This table gives calculated surface energy and work function for 9 films that contain indium. The calculations used PBEsol and were run in Quantum ESPRESSO.

| crystal | crystal structure | film | surface energy (J/m²) | work function (eV) |
|---|---|---|---|---|
| CaIn2P2(11-20) | P6_3/mmc | 6.0 Å | 0.94 | 4.224 |
| InAuSn2(110) | P4/mmm | 7.3 Å | 0.47 | 4.199 |
| ScAl2In3N6(010) | C2/m | 4.7 Å | 2.44 | 4.889 |
| InSb(110) | Cmcm | 13.0 Å | 0.64 | 4.477 |
| In2Ni(100) | I4/mcm | 9.5 Å | 1.00 | 3.988 |
| LiInAgPd(110) | F-43m | 6.8 Å | 1.09 | 4.251 |
| SrIn2Pt(001) | Cmcm | 15.7 Å | 1.02 | 3.966 |
| In2Cd(001) | C2/m | 15.2 Å | 0.39 | 3.938 |
| Ti2InC(11-20) | P6_3/mmc | 6.2 Å | 2.42 | 3.560 |

Knowing the surface energy of a crystal in this table gives little indication of its work function. With almost equal surface energy values of 2.44 J/m² and 2.42 J/m², ScAl2In3N6(010) and Ti2InC(11-20) nevertheless show distinctly different work function values, 4.889 eV and 3.560 eV. Values of the work function extend from 4.889 eV in the case of ScAl2In3N6(010) to 3.560 eV in the case of Ti2InC(11-20).